# Crystals of space group Pa-3: calculated density and volume per atom

For 11 crystals of space group Pa-3, the density and volume per atom were calculated with MACE-MPA-0 using MACE, and the results are collected in the table below. The mean atomic mass in the table is not a calculated result but follows directly from the chemical formula.

| crystal | mean atomic mass (u) | density (g/cm³) | volume per atom (Å³) |
|---|---|---|---|
| CoS2 | 41.0 | 5.0 | 13.548 |
| HfO2 | 70.2 | 10.1 | 11.516 |
| OsSe2 | 116.1 | 10.8 | 17.898 |
| MnTe2 | 103.4 | 6.9 | 25.011 |
| WP2 | 81.9 | 7.7 | 17.758 |
| P2C | 24.7 | 3.4 | 12.168 |
| AlP | 29.0 | 2.5 | 19.312 |
| TiO2 | 26.6 | 4.5 | 9.812 |
| AuSb2 | 146.8 | 9.4 | 25.993 |
| GaHO2 | 25.7 | 5.5 | 7.722 |
| AlHO2 | 15.0 | 3.6 | 6.945 |

At 10.8 g/cm³, the density of OsSe2 is the highest in the set. At the other end, AlP has a density of 2.5 g/cm³. On the whole, the mean atomic mass tends to rise with the density.

The tendency does not hold for HfO2 and MnTe2. The density is 10.1 g/cm³ for HfO2 and 6.9 g/cm³ for MnTe2, while the mean atomic mass is 70.2 u and 103.4 u respectively, so the mean atomic mass of HfO2 is lower. MnTe2 is the less dense of the two even though its atoms are heavier. The reason is that they take up more room, with a volume per atom of 25.011 Å³ against 11.516 Å³ for HfO2.